Screening crystals that contain magnesium by density, minimum direct gap and mean nearest-neighbour distance

This screening covered 8 crystals that contain magnesium. Their density, minimum direct gap and mean nearest-neighbour distance were computed with r2SCANh in VASP and are collected in the table.

| crystal | structure | density (g/cm³) | minimum direct gap (eV) | mean nearest-neighbour distance (Å) |
|---|---|---|---|---|
| Mg2NbAlO6 | Fm-3m | 4.1 | 3.2 | 2.01 |
| MgMoN2 | P6_3/mmc | 6.4 | 2.3 | 2.12 |
| MgWN2 | P6_3/mmc | 10.2 | 2.4 | 2.13 |
| Mg4Se3S | P-43m | 3.0 | 4.0 | 2.50 |
| Mg3BeTe4 | P-43m | 4.0 | 3.5 | 2.61 |
| Mg3ZnTe4 | P-43m | 4.2 | 2.9 | 2.72 |
| Mg3HgTe4 | P-43m | 4.8 | 2.0 | 2.80 |
| Mg3CdTe4 | P-43m | 4.3 | 2.9 | 2.80 |

Crystals with a higher density tend to have a smaller minimum direct gap, though not without exceptions. Compare MgWN2 and Mg3HgTe4. The density of MgWN2 (10.2 g/cm³) is higher than that of Mg3HgTe4 (4.8 g/cm³), but the minimum direct gap of MgWN2 (2.4 eV) is larger than that of Mg3HgTe4 (2.0 eV). Down the group, the density rises at each step: Mg3ZnTe4 4.2 g/cm³, Mg3CdTe4 4.3 g/cm³, Mg3HgTe4 4.8 g/cm³.